Here are 13 crystals of four elements. The maximum zone-centre phonon frequency without LO shift, Young's modulus and Poisson's ratio in each row come from PBEsol calculations run in VASP.

```
crystal      structure  max. phonon at Γ, no LO shift (cm⁻¹)  Young's modulus (GPa)  Poisson's ratio
YScIn2N4          P3m1                                 625.3                  101.2           0.3568
ZnCd3TeSe3        P3m1                                 218.3                   45.0           0.3548
Tl2CuAgTe4         I-4                                 173.9                   38.6           0.3504
Ga3InCd2O8        R-3m                                 656.5                  145.6           0.3488
MgZn2CdS4         Amm2                                 349.2                   64.5           0.3427
Zn3Cd2Se2S3        R3m                                 331.8                   61.7           0.3423
SrLi4Se2I2      P4/mmm                                 412.5                   28.0           0.3083
Al3GaBiAs3         R3m                                 360.5                   80.0           0.2809
Al2GaSb2As        Imm2                                 346.6                   81.2           0.2657
ZrHfTi2N4         Pmm2                                 685.3                  395.0           0.2622
AlGa4AsP4          R3m                                 445.1                  123.8           0.2490
Sc2Al2InN5        R-3m                                 708.8                  364.1           0.2252
BaGaSiH           P3m1                                1136.1                  100.2           0.1847
```

Crystals with a higher Young's modulus mostly have a higher maximum zone-centre phonon frequency without LO shift too. Compare Ga3InCd2O8 and BaGaSiH. The Young's modulus of Ga3InCd2O8 is higher, 145.6 GPa against 100.2 GPa, but its maximum zone-centre phonon frequency without LO shift is lower: 656.5 cm⁻¹ against 1136.1 cm⁻¹.